We ran PBEsol calculations in Quantum ESPRESSO on 6 crystals with the half-Heusler structure, and the table shows the resulting elastic constant C44 and net spin moment per atom.

```json
[
  {"crystal": "MnCoS", "C44 (GPa)": 16.9, "net moment per atom (μB)": 1.3},
  {"crystal": "CoNiSi", "C44 (GPa)": 24.9, "net moment per atom (μB)": 0.5},
  {"crystal": "MnPtAs", "C44 (GPa)": 26.9, "net moment per atom (μB)": 1.3},
  {"crystal": "TiFeSb", "C44 (GPa)": 40.1, "net moment per atom (μB)": 0.3},
  {"crystal": "CoMoSi", "C44 (GPa)": 90.8, "net moment per atom (μB)": 0.2},
  {"crystal": "VNiSi", "C44 (GPa)": 92.4, "net moment per atom (μB)": 0.3}
]
```

As a rule of thumb for this table, a larger net spin moment per atom goes along with a lower elastic constant C44, though not in every case. MnPtAs and CoNiSi break the pattern: MnPtAs has the larger net spin moment per atom of the two (1.3 μB versus 0.5 μB), and still its elastic constant C44 (26.9 GPa) is higher than that of CoNiSi (24.9 GPa). The elastic constant C44 ranges from 16.9 GPa for MnCoS up to 92.4 GPa for VNiSi.